**A survey of formation energy, Fermi velocity, volume per atom and minimum optical phonon frequency in crystals of three elements**

The table summarizes PW91 results from SIESTA 5.4.2 for the formation energy, Fermi velocity, volume per atom and minimum optical phonon frequency of 7 crystals of three elements.

\begin{tabular}{lrrrr}
\hline
crystal & formation energy (eV/atom) & mean Fermi velocity (×10⁵ m/s) & volume per atom (Å³) & min. optical phonon at Γ (cm⁻¹) \\
\hline
ZrGeN2 (P-6m2) & -0.5738 & 2.577 & 13.108 & -263.04 \\
LiLaAg2 (P4/mmm) & -0.1263 & 5.154 & 23.134 & -31.70 \\
Li2InPd (F-43m) & -0.4986 & 8.720 & 16.656 & 129.05 \\
AlRu2Mo (Heusler) & -0.3127 & 2.316 & 14.418 & 148.45 \\
NbMoN2 (P-6m2) & -0.8537 & 3.724 & 10.528 & 155.95 \\
HfAlC2 (R-3m) & -0.2011 & 4.585 & 11.430 & 174.16 \\
TaVC2 (P4/mmm) & -0.5875 & 5.147 & 10.331 & 201.55 \\
\hline
\end{tabular}

In this set the volume per atom and the minimum optical phonon frequency pull in opposite directions: where the volume per atom is larger, the minimum optical phonon frequency is mostly lower. Still, there are departures from the trend, such as Li2InPd and ZrGeN2. Here Li2InPd has the larger volume per atom, at 16.656 Å³ against 13.108 Å³, while its minimum optical phonon frequency is higher, at 129.05 cm⁻¹ against -263.04 cm⁻¹.

In the phonon table, negative frequencies stand for imaginary ones, so any structure that shows them is not stable in the form listed.